For 17 films that contain gallium, the ionisation energy, band gap and electron affinity below were calculated with revTPSS in VASP 6.6.1. Before these calculations, the crystal structures were relaxed with PBEsol.

| crystal | crystal structure | film | ionisation energy (eV) | band gap (eV) | electron affinity (eV) |
|---|---|---|---|---|---|
| Sc2GaN3(010) | Immm | 8.9 Å | 3.9 | 0.9 | 3.004 |
| Al4Ga3In2N9(010) | – | 14 Å, In at the surface | 4.5 | 0.3 | 4.135 |
| Ga3SbAs2(010) | Imm2 | 18.5 Å | 4.5 | 0.5 | 4.013 |
| AlGaInSb3(11-20) | P3m1 | 8.9 Å | 4.7 | 0.7 | 3.991 |
| GaInSb2(11-20) | – | 9 Å, Sb at the surface | 4.8 | 1.0 | 3.822 |
| Ga3In2SbAs4(010) | Cm | 8.4 Å | 4.9 | 1.0 | 3.914 |
| Ga2In2Sb3As(11-20) | – | 9 Å, As at the surface | 4.9 | 1.1 | 3.836 |
| GaIn4As4P(100) | I-4m2 | 8.4 Å | 4.9 | 1.0 | 3.915 |
| Ga2InAsP2(010) | Imm2 | 8.0 Å | 4.9 | 0.8 | 4.110 |
| GaInAs2(11-20) | R3m | 8.3 Å | 5.0 | 1.1 | 3.881 |
| GaAs(110) | zinc blende | 8.0 Å | 5.0 | 1.0 | 4.007 |
| GaIn2As2P(010) | Cm | 8.3 Å | 5.1 | 1.2 | 3.808 |
| Ga5As4P(11-20) | R3m | 6.0 Å | 5.1 | 0.2 | 4.890 |
| Ga5As2P3(11-20) | R3m | 7.8 Å | 5.2 | 1.1 | 4.114 |
| AlGaInAs3(11-20) | P3m1 | 4.1 Å | 5.4 | 1.7 | 3.613 |
| Al2GaN3(010) | – | 14 Å, Al at the surface | 5.6 | 2.4 | 3.220 |
| GaHO2(010) | Pnma | 7.4 Å | 6.6 | 2.8 | 3.868 |

Crystals with a higher ionisation energy mostly have a larger band gap. The tendency does not hold for Ga5As4P(11-20) against GaInSb2(11-20). With an ionisation energy of 5.1 eV against 4.8 eV, Ga5As4P(11-20) still has a band gap of 0.2 eV, which is smaller than the 1.0 eV of GaInSb2(11-20). GaHO2(010) has the highest ionisation energy in the table, 6.6 eV. Sc2GaN3(010) has the lowest ionisation energy, 3.9 eV.